**Change in volume per atom and distance to the site's neighbours of point defects in crystals that contain aluminium from calculation**

The following table gives change in volume per atom and distance to the site's neighbours for 10 point defects in crystals that contain aluminium. The values were obtained with SevenNet-0, as implemented in SevenNet 0.13.0.

| crystal | crystal structure | defect | change in volume (%) | mean distance to neighbours (Å) |
|---|---|---|---|---|
| LaAlO3 | R-3c | Ca-doped, cell of 40 atoms | -0.43 | 2.7186 |
| Al2WMo5 | P-4m2 | Ti-doped, cell of 32 atoms | 0.11 | 2.9039 |
| AlCuTe2 | P3m1 | 12.5% Cl | 0.29 | 2.8263 |
| YAlO3 | R32 | 2.38% N | 0.41 | 2.0629 |
| Al4CuRh | I422 | Pt-doped, cell of 24 atoms | 0.54 | 2.6123 |
| Mg2NbAlO6 | R3 | 12.5% Au | 1.85 | 2.4648 |
| Al4CuPt | I422 | 6.25% In | 1.97 | 3.0881 |
| AlInO3 | Imma | 16.7% N | 2.35 | 2.1045 |
| AlBN2 | Pmc2_1 | 25% Hg | 5.73 | 2.1251 |
| AlCu | C2/m | 20% Sn | 6.71 | 2.8512 |

Among these crystals, the distance to the site's neighbours is largest for Al4CuPt with 6.25% In, at 3.0881 Å, and smallest for YAlO3 with 2.38% N, at 2.0629 Å. No clear link between the change in volume per atom and the distance to the site's neighbours is apparent in these data. A mean distance to the site's neighbours of 2.8445 Å is found for the 4 crystals that contain copper, against 2.3966 Å for the remaining ones.